Below are 10 films with (110) faces with their band gap and ionisation energy, each calculated with PBEsol using VASP 6.6.1.

```
crystal       crystal structure                     film  band gap (eV)  ionisation energy (eV)
KCl(110)                      –    9 Å, K at the surface            4.5                    5.85
BN(110)             zinc blende                   19.1 Å            2.4                    6.73
ZnSe(110)                     –  12 Å, Se at the surface            1.7                    5.67
GaN(110)            zinc blende                    4.9 Å            1.3                    5.63
SiTe2(110)                I-42d                   20.0 Å            0.9                    5.42
GaAgTe2(110)              I-42d                    6.7 Å            0.8                    5.26
GaAs(110)           zinc blende                   18.1 Å            0.8                    4.90
In2SbAs(110)                  –   9 Å, As at the surface            0.6                    4.72
Pb2SeS(110)                P2/m                    3.7 Å            0.4                    4.21
Hg2SeS(110)              Pmc2_1                   11.0 Å            0.4                    5.40
```

BN(110) shows the highest ionisation energy in the table, at 6.73 eV, while Pb2SeS(110) shows the lowest ionisation energy, at 4.21 eV. As a rule, the band gap is larger where the ionisation energy is higher, with some exceptions. Compared with GaAs(110), Hg2SeS(110) has a higher ionisation energy (5.40 eV against 4.90 eV) and still a band gap that is smaller (0.4 eV against 0.8 eV).